Listed below are 10 films that contain tin with their electron affinity and band gap. These are calculated values, obtained with HSE06@PBE in GPAW. Before these calculations, the structures were relaxed with r2SCAN.

```
crystal,crystal structure,film,electron affinity (eV),band gap (eV)
ZnSnO3(0001),R-3,18.7 Å,4.7,3.53
SnSiO4(010),Cmmm,16.1 Å,5.1,3.40
BaSnS2(010),P2_1/c,6.0 Å,1.6,2.81
CdSnP2(110),I-42d,4.2 Å,3.9,2.03
GeSnSe2(110),Cmc2_1,4.2 Å,4.0,1.77
Si5Sn(010),Imm2,"5.9 Å, H-capped",2.9,1.75
PbSnS2(010),Amm2,10.2 Å,3.7,1.53
Mg2SnS3(10-10),P-3m1,16.4 Å,2.9,1.46
GeSnTe2(010),Cm,10.7 Å,4.0,0.94
PtSnSe(001),P2_13,12.7 Å,4.6,0.88
```

The band gap does not follow the electron affinity in any clear way here. Taking separately the 3 crystals that contain sulfur, I find a mean electron affinity of 2.7 eV, compared with 4.2 eV for the other crystals.